Minimum direct gap, density and mean nearest-neighbour distance of crystals of space group R3m

For 6 crystals of space group R3m, the minimum direct gap, density and mean nearest-neighbour distance were computed at the LDA level in CP2K 2026.2 and are listed here. The mean atomic mass was not a result of the calculations. It follows from the formula.

| crystal | minimum direct gap (eV) | density (g/cm³) | mean atomic mass (u) | mean nearest-neighbour distance (Å) |
|---|---|---|---|---|
| MgTe | 2.231 | 3.81 | 76.0 | 2.78 |
| Mg2Zn3S5 | 2.173 | 3.35 | 40.5 | 2.33 |
| Al8AsP7 | 2.159 | 2.60 | 31.7 | 2.35 |
| Mg4PbTe4Se | 1.542 | 4.45 | 89.4 | 2.74 |
| GaAl3As4 | 1.238 | 4.19 | 56.3 | 2.44 |
| Ga3In2N5 | 0.269 | 6.60 | 50.9 | 1.98 |

Of the crystals in the table, MgTe had the largest minimum direct gap (2.231 eV) and Ga3In2N5 the smallest minimum direct gap (0.269 eV). As a tendency, a higher density went with a smaller minimum direct gap in this table. An exception to this was found in MgTe compared with Al8AsP7: 3.81 g/cm³ against 2.60 g/cm³ for the density, which is higher for MgTe, but 2.231 eV against 2.159 eV for the minimum direct gap, which is larger for MgTe. We split the table into the 3 crystals that contain magnesium and the rest. Their mean minimum direct gaps were 1.982 eV and 1.222 eV.

Densities calculated with LDA are usually slightly too high, because its volumes are slightly smaller than measured.